Crystals of space group R3 compared by lattice parameter c, maximum zone-centre phonon frequency without LO shift and Poisson's ratio

The table lists the lattice parameter c, maximum zone-centre phonon frequency without LO shift and Poisson's ratio of 6 crystals of space group R3, all calculated with r2SCAN+rVV10 in the unnamed plane-wave code.

| crystal | c (Å) | max. phonon at Γ, no LO shift (cm⁻¹) | Poisson's ratio |
|---|---|---|---|
| Mo3Te5Se | 20.9826 | 305.55 | 0.246 |
| Hf3Te5Se | 20.1661 | 193.08 | 0.201 |
| PbSb2O6 | 14.2761 | 724.18 | 0.230 |
| MgZnSn2O6 | 14.0329 | 642.31 | 0.315 |
| MgHf2ZnO6 | 14.0268 | 677.30 | 0.324 |
| MgZnGe2O6 | 13.7622 | 715.68 | 0.298 |

At 0.324, the Poisson's ratio of MgHf2ZnO6 is the highest in the table. At the other end stands Hf3Te5Se, whose Poisson's ratio of 0.201 is the lowest. Crystals with a higher Poisson's ratio tend to have a smaller lattice parameter c. Mo3Te5Se and Hf3Te5Se provide a counterexample. The Poisson's ratio of Mo3Te5Se is higher (0.246 against 0.201), but the lattice parameter c of Mo3Te5Se is larger (20.9826 Å against 20.1661 Å).